**Computed band gap and volume per atom for crystals of space group Fm-3m**

Listed here are band gap and volume per atom for 7 crystals of space group Fm-3m. The values were obtained from calculations with PBEsol in GPAW 26.7.0. Calculations with PBEsol usually give band gaps smaller than measured ones.

| crystal | band gap (eV) | volume per atom (Å³) |
|---|---|---|
| K2InBiI6 | 0.000 | 46.587 |
| Cs2CuBiBr6 | 0.518 | 32.559 |
| Cs2AgBiCl6 | 1.550 | 30.335 |
| NaAu3 | 0.000 | 17.913 |
| Ta3Nb | 0.000 | 17.640 |
| ZrHfSn2O6 | 1.683 | 13.951 |
| Ba2FeMoO6 | 0.000 | 12.971 |

The largest volume per atom in the table is found for K2InBiI6 (46.587 Å³), the smallest for Ba2FeMoO6 (12.971 Å³). The volume per atom and the band gap do not appear to be related in any clear way here. The mean volume per atom is 36.494 Å³ for the 3 crystals that contain bismuth and 15.619 Å³ for all others.